This memo collects calculated band gaps for 7 crystals of space group P6_3mc that contain oxygen. The calculations were run with LDA in CP2K. Structural relaxation was done in advance with PBE, and these calculations start from the relaxed structures. No calculation was needed for the mean atomic mass, since it follows from the formula.

```
crystal   band gap (eV)  mean atomic mass (u)
La4MnS6O          1.265                 68.24
La4CdS6O          2.233                 73.03
La4MgS6O          2.766                 65.69
MgO               3.099                 20.15
ZnO               0.553                 40.69
CdO               0.000                 64.20
La4NiS6O          0.527                 68.56
```

Of the crystals in the table, MgO has the largest band gap, at 3.099 eV, and CdO has the smallest, at 0.000 eV. The mean atomic mass does not follow the band gap in any clear way across this set.